This page gives calculated outward shift of the neighbours and density of states near the Fermi level for 6 point defects in crystals that contain lithium. The calculations were done in VASP at the r2SCAN level.

```
crystal    crystal structure                               defect  mean outward shift of neighbours (Å)  DOS within 0.4 eV of the Fermi level (states/eV per atom)
Ba3LiN              P6_3/mmc          N vacancy, cell of 29 atoms                                 0.230                                                        0.9
LiIn2Pt              Heusler         Pt vacancy, cell of 31 atoms                                −0.083                                                        0.2
LiGa2Ir              Heusler  Ga-on-Li antisite, cell of 32 atoms                                 0.070                                                        0.4
Li5Sn2                  R-3m         Sn vacancy, cell of 27 atoms                                 0.057                                                        0.2
Ba2LiOsO6              Fm-3m  Li-on-Os antisite, cell of 40 atoms                                 0.173                                                        0.4
LiAl2Pt              Heusler         Al vacancy, cell of 31 atoms                                −0.242                                                        0.3
```

- Of all crystals in the table, the N vacancy in Ba3LiN has the largest outward shift of the neighbours (0.230 Å) and the Al vacancy in LiAl2Pt the smallest outward shift of the neighbours (−0.242 Å).
- There is a rough trend that the density of states near the Fermi level is higher where the outward shift of the neighbours is larger.
- The trend breaks for the Sn vacancy in Li5Sn2 and the Al vacancy in LiAl2Pt. The Sn vacancy in Li5Sn2 has an outward shift of the neighbours of 0.057 Å and the Al vacancy in LiAl2Pt one of −0.242 Å, yet the density of states near the Fermi level is 0.2 states/eV per atom for the Sn vacancy in Li5Sn2 and 0.3 states/eV per atom for the Al vacancy in LiAl2Pt, so lower for the Sn vacancy in Li5Sn2.